Data brief: ionisation energy, electron affinity and minimum direct gap of films with (110) faces

Each row is one of 15 films with (110) faces. The columns give ionisation energy, electron affinity and minimum direct gap. Every value was calculated with PBE+D3(BJ), using GPAW. The structures were relaxed beforehand with PBEsol.

| crystal | crystal structure | film | ionisation energy (eV) | electron affinity (eV) | minimum direct gap (eV) |
|---|---|---|---|---|---|
| InCuSe2(110) | I-42d | 12.2 Å | 4.94 | 4.46 | 0.5 |
| Mg2Si(110) | antifluorite | 8.9 Å | 3.78 | 3.27 | 0.5 |
| AlCuTe2(110) | I-42d | 8.5 Å | 5.00 | 4.14 | 1.2 |
| GeO2(110) | rutile | 12.5 Å | 7.78 | 6.40 | 1.4 |
| AlP(110) | zinc blende | 17.4 Å | 5.72 | 4.58 | 1.5 |
| CsKS(110) | half-Heusler | 8.2 Å | 3.24 | 1.62 | 1.7 |
| MgCdTe2(110) | I-42d | 9.1 Å | 5.59 | 3.55 | 2.0 |
| GaP(110) | zinc blende | 3.9 Å | 5.49 | 3.58 | 2.2 |
| ZnS(110) | zinc blende | 7.6 Å | 6.09 | 3.52 | 2.6 |
| ZnBeO2(110) | I-42d | 9.0 Å | 6.32 | 3.54 | 2.9 |
| NaI(110) | rock salt | 6.8 Å | 5.40 | 2.43 | 3.0 |
| SiO2(110) | rutile | 11.9 Å | 7.94 | 3.91 | 4.0 |
| CsCl(110) | CsCl type | 17.2 Å | 5.42 | 0.92 | 4.5 |
| KF(110) | rock salt | 16.9 Å | 5.61 | 0.90 | 4.7 |
| K2SiF6(110) | Fm-3m | 11.5 Å | 8.30 | 1.41 | 6.9 |

The trend is negative. A larger minimum direct gap usually comes with a smaller electron affinity. Compare SiO2(110) with CsKS(110). The minimum direct gap of SiO2(110) is larger, at 4.0 eV against 1.7 eV. The electron affinity of SiO2(110) is larger, at 3.91 eV against 1.62 eV. This breaks the trend. For electron affinity, GeO2(110) leads with 6.40 eV. KF(110) comes last with 0.90 eV.